I computed distance to the site's neighbours and change in volume per atom for 13 point defects in crystals that contain lithium with SevenNet-l3i5, using SevenNet. The results are in the table.

| crystal | crystal structure | defect | mean distance to neighbours (Å) | change in volume (%) |
|---|---|---|---|---|
| LiBiF6 | R-3 | Mo-doped, cell of 32 atoms | 1.890 | −0.792 |
| LiAlO2 | P4_12_12 | 6.25% N | 2.029 | 1.649 |
| RbLi2H3 | P-3m1 | 12.5% Mg | 2.169 | 3.102 |
| Li2ZrTeO6 | R3 | Hg-doped, cell of 40 atoms | 2.233 | 3.974 |
| Li3BiO4 | P2/c | 6.25% F | 2.254 | 1.071 |
| NaLiMn2S4 | Pmm2 | 6.25% As | 2.417 | 0.036 |
| LiCl | R-3m | 6.25% S, +1% biaxial strain in the (111) plane | 2.546 | 1.212 |
| LiYS2 | R-3m | 25% Ti | 2.579 | −5.115 |
| LiC6 | P6/mmm | Cu-doped, −3% biaxial strain in the (0001) plane, cell of 42 atoms | 2.604 | 16.766 |
| K3Li3AsP | R3m | Te-doped, cell of 32 atoms | 2.649 | 3.111 |
| Li3P | P6_3/mmc | 25% Ge, +2% biaxial strain in the (0001) plane | 2.698 | 1.761 |
| LiPd7 | Fm-3m | Cu-doped, cell of 32 atoms | 2.753 | −0.079 |
| Li | R-3m | Y-doped, cell of 48 atoms | 3.261 | 1.643 |

Of all entries, Cu-doped LiC6 has the largest change in volume per atom (16.766 %) and LiYS2 with 25% Ti the smallest (−5.115 %). The change in volume per atom and the distance to the site's neighbours show no clear connection here. LiAlO2 with 6.25% N and Y-doped Li have nearly the same change in volume per atom, 1.649 % and 1.643 %, but clearly different distances to the site's neighbours: 2.029 Å and 3.261 Å.